## Table of minimum direct gaps for crystals that contain phosphorus

The table lists the minimum direct gaps of 21 crystals that contain phosphorus, calculated with PBEsol+D3 in GPAW 26.7.0. The structures were relaxed beforehand with PBE. Mean atomic masses are taken from the formulas, not from the calculations.

```
crystal          structure  mean atomic mass (u)  minimum direct gap (eV)
BaZnPF              P4/nmm                 63.17                    0.375
AlGa2As2P             Imm2                 57.87                    0.928
AlInP2               P-4m2                 50.94                    1.507
GaP            zinc blende                 50.35                    1.573
Mg2BeAsP              P3m1                 32.70                    2.082
GaPO4               P3_121                 27.45                    4.493
Mg2ZnAsP              P3m1                 43.98                    0.896
Al2In2SbAs2P          Pmm2                 73.27                    0.336
B4Sb3P                Amm2                 54.94                    0.589
Si2P2O              Cmc2_1                 26.82                    1.733
AlIn2AsP2             P3m1                 65.58                    0.755
Au2AsPO8                C2                 52.32                    1.583
GaIn2P3               P3m1                 65.38                    0.397
Al4Sb3P               Amm2                 63.02                    0.282
SiP2O7              P6_3/m                 20.20                    5.829
AlIn3As2P2            Amm2                 72.90                    0.321
CdHgPCl               Pmm2                 94.86                    1.122
Mg2CdAsP              P3m1                 53.38                    0.532
GaAlP2               P-4m2                 39.66                    1.494
AlIn2P3              I-4m2                 58.26                    1.060
Al3Ga3Sb3As2P         P31m                 69.68                    0.147
```

The mean atomic mass mostly falls as the minimum direct gap rises: a larger minimum direct gap tends to mean a lower mean atomic mass. Exceptions exist. For CdHgPCl, the minimum direct gap is 1.122 eV and the mean atomic mass 94.86 u, for Al4Sb3P they are 0.282 eV and 63.02 u, so the minimum direct gap of CdHgPCl is larger while its mean atomic mass is higher. The mean minimum direct gap is 3.409 eV among the 4 crystals that contain oxygen and 0.847 eV among the rest.